Listed below are the phonon-limited resistivity at 300 K, Drude plasma energy and lattice parameter a of 15 crystals of space group I4/mmm that contain silicon. All values were obtained from PBEsol calculations in the unnamed plane-wave code.

```
crystal   resistivity from phonons at 300 K (μΩ cm)  Drude plasma energy (eV)  a (Å)
Cu3Si                                             6                     7.114   3.59
Ni2Si                                             5                     6.661   3.62
CaCu2Si2                                          8                     5.896   4.01
CaNi2Si2                                         13                     5.451   3.94
HfNi2Si2                                         12                     5.385   3.71
HfRu2Si2                                         21                     5.094   4.05
YNi2Si2                                          17                     5.021   3.93
LuRu2Si2                                         17                     4.729   4.11
LaNi2Si2                                         26                     4.581   4.07
HfCo2Si2                                         13                     4.492   3.69
ZrCo2Si2                                         12                     4.403   3.70
LaRu2Si2                                         15                     4.310   4.20
YRh2Si2                                          17                     4.277   4.01
LaIr2Si2                                         22                     4.013   4.10
LaRh2Si2                                         28                     4.002   4.09
```

Of the crystals in the table, Cu3Si has the highest Drude plasma energy (7.114 eV) and LaRh2Si2 the lowest Drude plasma energy (4.002 eV). For most pairs of crystals in the table, the one with the higher phonon-limited resistivity at 300 K has the lower Drude plasma energy.

Although the phonon-limited resistivity at 300 K of HfRu2Si2 (21 μΩ cm) is higher than that of ZrCo2Si2 (12 μΩ cm), the Drude plasma energy of HfRu2Si2 (5.094 eV) is higher than that of ZrCo2Si2 (4.403 eV). For the 4 crystals that contain lanthanum, the mean Drude plasma energy is 4.226 eV. For the remaining crystals it is 5.320 eV.